Here are 16 films with (100) faces that contain oxygen with their surface energy and mean nearest-neighbour distance. The values come from PET-MAD-S 1.6+D3(BJ) calculations run in UPET 0.3.1.

| crystal | crystal structure | film | surface energy (J/m²) | mean nearest-neighbour distance (Å) |
|---|---|---|---|---|
| TiO2(100) | Pbcn | 4.6 Å | 1.64 | 1.782 |
| CaLi2SiO4(100) | I-42m | 10.1 Å | 1.37 | 1.785 |
| LuYV2O8(100) | I-4m2 | 3.6 Å | 0.88 | 1.799 |
| LaVO4(100) | I4_1/amd | 7.5 Å | 0.66 | 1.815 |
| AlGaO3(100) | C2/m | 5.2 Å | 1.09 | 1.834 |
| GeO2(100) | rutile | 13.3 Å | 1.38 | 1.853 |
| NbAlO4(100) | C2/m | 11.7 Å | 1.72 | 1.858 |
| HfGeO4(100) | I-4m2 | 3.9 Å | 1.03 | 1.859 |
| ZrTiO4(100) | I-4m2 | 3.9 Å | 0.93 | 1.897 |
| GeSnO4(100) | Cmmm | 9.7 Å | 1.58 | 1.899 |
| AlBiO3(100) | C2/m | 11.8 Å | 0.43 | 1.944 |
| CsLiTeO4(100) | I-4 | 6.0 Å | 0.34 | 1.963 |
| HfWO4(100) | P2_1 | 14.9 Å | 1.65 | 2.006 |
| HfO2(100) | P4_2/nmc | 9.0 Å | 1.98 | 2.050 |
| Mg2CdO3(100) | C2/m | 6.6 Å | 0.95 | 2.114 |
| LaLuO3(100) | Pnma | 8.8 Å | 1.45 | 2.184 |

At the top end for surface energy is HfO2(100) with 1.98 J/m². At the bottom is CsLiTeO4(100) with 0.34 J/m². There's no clear trend linking the mean nearest-neighbour distance to the surface energy among these crystals. The mean surface energy is 1.55 J/m² among the 3 crystals that contain hafnium and 1.11 J/m² among the remaining ones.